Using the unnamed code and the r2SCAN+D3(BJ) method, we computed the electron affinity and mean nearest-neighbour distance for 10 sheets that contain sulfur, and the table gathers them in one place.

| crystal | form | electron affinity (eV) | mean nearest-neighbour distance (Å) |
|---|---|---|---|
| As2Te2S | single layer | 3.9 | 2.752 |
| In2SeS | 2 layers | 4.4 | 2.583 |
| SnS2 | 3 layers | 5.2 | 2.570 |
| InS | single layer | 4.4 | 2.521 |
| HfTiSe2S2 | single layer | 5.6 | 2.506 |
| Nb2Sn3S10 | 2 layers | 5.7 | 2.468 |
| Pt2Sn3S10 | 2 layers | 4.8 | 2.466 |
| GaS | 2 layers | 3.8 | 2.326 |
| Nb2S5 | 2 layers | 5.9 | 2.257 |
| Cu2SO4 | 3 layers | 3.4 | 1.595 |

The mean nearest-neighbour distance ranges from 1.595 Å for Cu2SO4 up to 2.752 Å for As2Te2S. In this table, the electron affinity and the mean nearest-neighbour distance show no clear relation to each other.